Computed elastic constant C44, effective hole mass, lattice parameter c and Debye temperature for crystals of space group I-42d

The table below gives the elastic constant C44, effective hole mass, lattice parameter c and Debye temperature of 12 crystals of space group I-42d, all calculated with r2SCAN in GPAW 26.7.0.

| crystal | C44 (GPa) | hole mass (mₑ) | c (Å) | elastic Debye temperature (K) |
|---|---|---|---|---|
| MgGeP2 | 50.43 | 0.30 | 10.627 | 405.05 |
| Ga2GeS | 48.35 | 0.26 | 11.355 | 340.22 |
| GaCuS2 | 52.59 | 0.45 | 10.551 | 370.49 |
| NaGaS2 | 23.89 | 0.69 | 9.103 | 245.46 |
| ZnSiAs2 | 64.07 | 0.18 | 10.936 | 383.89 |
| ZnGeP2 | 71.61 | 0.21 | 10.735 | 444.61 |
| SnS2 | 17.19 | 0.69 | 9.946 | 166.66 |
| GaAgSe2 | 15.28 | 0.25 | 11.007 | 190.47 |
| ZnGeAs2 | 57.81 | 0.10 | 11.196 | 338.96 |
| NaAlTe2 | 13.88 | 0.52 | 10.592 | 150.44 |
| NaGaSe2 | 19.17 | 0.53 | 9.574 | 169.05 |
| Ga2SiSe | 46.77 | 0.20 | 11.513 | 338.43 |

In most cases a larger effective hole mass goes with a smaller lattice parameter c, although there are exceptions. There are exceptions, such as Ga2GeS compared with ZnSiAs2. The effective hole mass is larger for Ga2GeS, at 0.26 mₑ rather than 0.18 mₑ, and yet the lattice parameter c is larger, at 11.355 Å rather than 10.936 Å.